**Computed ionisation energy and minimum direct gap for films that contain oxygen**

The table lists the ionisation energy and minimum direct gap of 6 films that contain oxygen. All values were calculated with PBEsol in CP2K 2026.2. Before these calculations, the structures were relaxed with r2SCAN.

```
crystal           crystal structure    film  ionisation energy (eV)  minimum direct gap (eV)
BaCuO2(001)                    Cmcm   4.0 Å                     3.8                      0.6
AlInCu2O4(10-10)              P-3m1  13.3 Å                     4.9                      0.6
MgHf2O5(001)                   Cmcm  10.4 Å                     5.4                      3.9
HfO2(001)                  P4_2/mnm   9.6 Å                     6.0                      4.0
LiGaPb2O6(10-10)              P-31m  14.0 Å                     6.1                      0.2
NbAlO4(001)                    C2/m  18.5 Å                     6.9                      3.3
```

Of all entries, NbAlO4(001) has the highest ionisation energy (6.9 eV). BaCuO2(001) has the lowest (3.8 eV). No clear relation between the minimum direct gap and the ionisation energy is apparent in these data.